### A table of films that contain nickel and their mean nearest-neighbour distance and work function

Here are 15 films that contain nickel with their mean nearest-neighbour distance and work function. None of these numbers were measured. They come from PBEsol calculations run in Quantum ESPRESSO 7.5.

| crystal | crystal structure | film | mean nearest-neighbour distance (Å) | work function (eV) |
|---|---|---|---|---|
| FeCo2Ni(110) | P4/mmm | 6.9 Å | 2.39 | 4.747 |
| NiCu2(100) | Immm | 6.2 Å | 2.42 | 4.636 |
| MnNiAs2(11-20) | – | 7 Å, Mn at the surface | 2.39 | 4.782 |
| Al3Ni(010) | C2/m | 4.2 Å | 2.59 | 4.504 |
| CoNiSiGe(010) | Pmc2_1 | 5.8 Å | 2.24 | 4.370 |
| NiCu(10-10) | R-3m | 4.3 Å | 2.37 | 4.953 |
| MnNi3(111) | – | 8 Å, Ni at the surface | 2.45 | 4.947 |
| Al2Ni(11-20) | CdI2 type | 7.0 Å | 2.39 | 4.319 |
| NiGe(001) | Pnma | 5.7 Å | 2.32 | 4.408 |
| NiO(101) | P4_2/mmc | 12.1 Å | 1.84 | 5.089 |
| NiPt(110) | P4/mmm | 17.1 Å | 2.58 | 5.445 |
| NiCuSb2(11-20) | P-3m1 | 4.0 Å | 2.47 | 4.335 |
| NiPdGe2(100) | Pmn2_1 | 3.5 Å | 2.44 | 4.851 |
| VCo2NiSi2(010) | P2_1/m | 7.1 Å | 2.26 | 4.875 |
| NiPd(11-20) | R-3m | 4.0 Å | 2.46 | 4.758 |

Knowing the mean nearest-neighbour distance of a crystal in this table tells you little about its work function. Al3Ni(010) and NiPt(110) have nearly the same mean nearest-neighbour distance, 2.59 Å and 2.58 Å. Their work function differs clearly, though: 4.504 eV against 5.445 eV. At the top for mean nearest-neighbour distance stands Al3Ni(010), with 2.59 Å. At the bottom stands NiO(101), with 1.84 Å.